**Maximum atomic spin moment and volume per atom of crystals that contain silver**

The rows hold 10 crystals that contain silver. Their maximum atomic spin moment and volume per atom are calculated values, obtained with PBE+U in VASP. Mean atomic masses follow from the formulas. They are not results of the calculations.

| crystal | mean atomic mass (u) | max. spin moment of an atom (μB) | volume per atom (Å³) |
|---|---|---|---|
| CrAgSe2 (R3m) | 79.45 | 3.40 | 22.09 |
| K2FeAg3O4 (Ibam) | 52.16 | 4.12 | 18.88 |
| Mn2Ag2F7 (Imma) | 41.69 | 4.57 | 14.67 |
| La4NiAgO8 (Cmmm) | 60.73 | 1.61 | 14.59 |
| Na8Ni2Ag6O9 (P-3) | 43.70 | 1.78 | 14.54 |
| Fe2Ag2Si2O7 (Ama2) | 38.12 | 3.72 | 13.69 |
| VAgO3 (Cm) | 41.36 | 0.00 | 13.14 |
| ZrFeAgO4 (Pnma) | 45.56 | 4.30 | 12.86 |
| Co2CuAgF6 (P2_1/m) | 40.33 | 2.78 | 12.67 |
| CrCuAgO3 (Pnna) | 45.23 | 2.95 | 11.64 |

In this table the maximum atomic spin moment neither rises nor falls with the volume per atom in any clear way. Averaged over the 3 crystals that contain iron, the maximum atomic spin moment is 4.05 μB. Over all other crystals it is 2.44 μB. Compare Mn2Ag2F7 (volume per atom 14.67 Å³, maximum atomic spin moment 4.57 μB) with Na8Ni2Ag6O9 (volume per atom 14.54 Å³, maximum atomic spin moment 1.78 μB). The volume per atom is nearly equal, the maximum atomic spin moment is not.